# Computed density and mean nearest-neighbour distance of crystals of space group P4/mmm that contain copper

We calculated the density and mean nearest-neighbour distance of 15 crystals of space group P4/mmm that contain copper with PBE+D3(BJ). The calculations were run in VASP 6.6.1, and the results are collected in the table below. The mean atomic mass listed here follows from the formula alone and is not an output of the calculations.

| crystal | density (g/cm³) | mean atomic mass (u) | mean nearest-neighbour distance (Å) |
|---|---|---|---|
| CuBr2 | 4.17 | 74.5 | 2.3983 |
| LiCuF2 | 4.28 | 27.1 | 2.1073 |
| GaCuS2 | 5.31 | 49.3 | 2.4625 |
| CdCuO2 | 7.41 | 52.0 | 2.0698 |
| KCuF2 | 3.82 | 35.2 | 2.4558 |
| MgCuO2 | 4.97 | 30.0 | 1.9972 |
| Ga2Cu | 7.40 | 67.7 | 2.5120 |
| CuSe3 | 5.97 | 75.1 | 2.4123 |
| CuI2 | 4.70 | 105.8 | 2.5933 |
| AlCuO2 | 4.85 | 30.6 | 1.9585 |
| CuAgF2 | 6.39 | 52.4 | 2.3631 |
| NaCuF2 | 4.34 | 31.1 | 2.2513 |
| CuScO2 | 5.60 | 35.1 | 2.0362 |
| CuCl2 | 2.98 | 44.8 | 2.2468 |
| AlCu | 5.84 | 45.3 | 2.5671 |

Among these crystals the mean nearest-neighbour distance is largest for CuI2 and smallest for AlCuO2, with values of 2.5933 Å and 1.9585 Å. Broadly, the mean nearest-neighbour distance follows the mean atomic mass: a higher mean atomic mass mostly goes with a larger mean nearest-neighbour distance. Compare CuBr2 with AlCu: the mean atomic mass of CuBr2 is higher (74.5 u against 45.3 u), while its mean nearest-neighbour distance is smaller (2.3983 Å against 2.5671 Å). This runs against the tendency. Another case that does not follow the tendency involves CdCuO2 and KCuF2. With 52.0 u, the mean atomic mass of CdCuO2 is higher than the 35.2 u of KCuF2, while the mean nearest-neighbour distance of CdCuO2 is smaller, 2.0698 Å against 2.4558 Å. Consider CuCl2 2.2468 Å, CuBr2 2.3983 Å, CuI2 2.5933 Å. Here one element moves down its group while the rest stay the same, and the mean nearest-neighbour distance increases each time.